# Band gaps for a set of crystals of four elements

With M11-L in VASP 6.6.1, the band gaps were calculated for 10 crystals of four elements. The table collects the results. The geometries come from an earlier relaxation with r2SCAN. The mean atomic mass is not a result of the calculations. It follows directly from the chemical formula.

```
crystal,structure,mean atomic mass (u),band gap (eV)
CsKNb2O6,R3m,45.38,3.176
KLiNb2O6,R3m,32.78,2.970
RbKNb2O6,R3m,40.64,2.848
KNaNb2O6,R3m,34.39,2.727
MgZn3Se2S2,P3m1,55.31,2.012
MgZn2SeS2,P3m1,49.69,1.977
Zn3CdSe2S2,P3m1,66.33,1.681
CdHgAs2P2,C2,87.47,0.546
KGa2AuTe4,I-4,110.74,0.491
TiTaMoC3,P3m1,60.13,0.000
```

The largest band gap in the table belongs to CsKNb2O6, at 3.176 eV, and the smallest to TiTaMoC3, at 0.000 eV. Crystals with a larger band gap mostly have a lower mean atomic mass, though not every pair follows this. One exception is CsKNb2O6: its band gap is larger than that of KNaNb2O6 (3.176 eV against 2.727 eV), yet its mean atomic mass is higher, at 45.38 u against 34.39 u. With a band gap of 0.546 eV against 0.000 eV for TiTaMoC3, CdHgAs2P2 has the larger band gap of the two. Here too the tendency fails, since the mean atomic mass of CdHgAs2P2 (87.47 u) is higher than that of TiTaMoC3 (60.13 u). A mean band gap of 2.930 eV is found for the 4 crystals that contain niobium, and one of 1.118 eV for all others.